### Values of substitution energy, change in volume per atom and distance to the site's neighbours for point defects in crystals that contain zinc

Calculations with HSE06 in the unnamed plane-wave code gave substitution energy, change in volume per atom and distance to the site's neighbours for 18 point defects in crystals that contain zinc. The table collects the results.

| crystal | crystal structure | defect | substitution energy (eV) | change in volume (%) | mean distance to neighbours (Å) |
|---|---|---|---|---|---|
| ZnAl2O4 | spinel | P-doped, cell of 28 atoms | 8.9 | 5.6 | 2.2680 |
| InGaZnO4 | R3m | Li-doped, cell of 49 atoms | 5.0 | 0.0 | 2.0192 |
| Mg2Zn2HgSe5 | I-4m2 | As-doped, cell of 50 atoms | 3.4 | 0.3 | 2.6065 |
| ZnAg2SiO4 | Pc | Hg-doped, cell of 32 atoms | 3.2 | 2.6 | 2.2114 |
| ZnCN2 | I-42d | As-doped, cell of 32 atoms | 2.2 | 5.1 | 1.8024 |
| Zn2AlCuTe4 | I-42m | Sn-doped, cell of 40 atoms | 1.8 | 1.7 | 2.9015 |
| ZnSe | wurtzite | Pb-doped, cell of 36 atoms | 1.8 | 3.2 | 2.8687 |
| ZnTe | wurtzite | Ag-doped, cell of 36 atoms | 1.7 | 0.4 | 2.7516 |
| Cu2ZnSnS4 | I-42m | W-doped, cell of 40 atoms | 1.3 | −0.8 | 2.3101 |
| ZnCdSi2P4 | I-4 | Hg-doped, cell of 40 atoms | 0.5 | −0.1 | 2.5243 |
| La2Zn2SbAsO2 | P4mm | Cd-doped, cell of 32 atoms | 0.3 | 1.1 | 2.8658 |
| Zn3N2 | Ia-3 | Li-doped, cell of 40 atoms | 0.3 | −0.6 | 2.1408 |
| ZnAg2GeSe4 | I-4 | Cl-doped, cell of 32 atoms | 0.3 | 1.1 | 2.7215 |
| Ba3Zn2Au2P4 | P-3m1 | Al-doped, cell of 44 atoms | 0.1 | 0.1 | 2.4803 |
| ZnHgSn2Sb4 | I-4 | In-doped, cell of 32 atoms | 0.0 | −0.5 | 2.8197 |
| La2MgZn3Al4 | P-4m2 | Ga-doped, cell of 30 atoms | −0.1 | −0.1 | 2.6107 |
| ZnCu2SiTe4 | I-42m | S-doped, cell of 32 atoms | −0.4 | −2.2 | 2.3465 |
| Zn2Al7 | P-31m | Ni-doped, cell of 27 atoms | −0.9 | −2.2 | 2.7519 |

- Averaged over the 4 crystals that contain oxygen, the change in volume per atom is 2.3 %. Averaged over the others, it is 0.4 %.
- The substitution energy and the change in volume per atom tend to rise together in this table.
- Compare W-doped Cu2ZnSnS4 with Al-doped Ba3Zn2Au2P4. The substitution energy of W-doped Cu2ZnSnS4 is higher: 1.3 eV against 0.1 eV. The change in volume per atom of W-doped Cu2ZnSnS4 is smaller: −0.8 % against 0.1 %.
- Li-doped InGaZnO4 and Sn-doped Zn2AlCuTe4 likewise run against the tendency. The substitution energy of Li-doped InGaZnO4, 5.0 eV, is higher than that of Sn-doped Zn2AlCuTe4, 1.8 eV. The change in volume per atom of Li-doped InGaZnO4, 0.0 %, is still smaller than that of Sn-doped Zn2AlCuTe4, 1.7 %.

The energies are for neutral defects. Exchange of atoms is with the pure elements.